## Band gaps of crystals of four elements

Using PW91 as implemented in GPAW, the band gaps of 12 crystals of four elements were calculated. The results are shown below. Before these calculations, the structures were relaxed with PBE. The mean atomic mass is not a result of the calculations but follows directly from the formula. With PW91, the calculated band gaps tend to be smaller than those found by measurement.

| crystal | band gap (eV) | mean atomic mass (u) |
|---|---|---|
| Li2TaNbO6 (R3) | 3.54 | 38.37 |
| KLaHf2O6 (Fm-3m) | 2.61 | 63.10 |
| SrTi2PbO6 (I4mm) | 2.05 | 48.65 |
| Mg3Zn2CdTe6 (Pm) | 1.16 | 90.14 |
| GePbTeS (Pmmn) | 0.49 | 109.87 |
| Al8Bi2SbAs5 (I-42m) | 0.45 | 70.64 |
| Y2ScAlN4 (P2/m) | 0.35 | 38.22 |
| Au2PtSnO4 (P-3m1) | 0.00 | 96.47 |
| MnFeNiCu (Pmmm) | 0.00 | 58.26 |
| Ti3WCN3 (P3m1) | 0.00 | 47.68 |
| Al8CoCuRh2 (Cmmm) | 0.00 | 45.35 |
| In2SnTe2S2 (I-4m2) | 0.00 | 95.38 |

No clear connection between the band gap and the mean atomic mass can be seen among these crystals. For the 4 crystals in the table that contain oxygen, the mean band gap comes to 2.05 eV. The remaining crystals have a mean of 0.31 eV.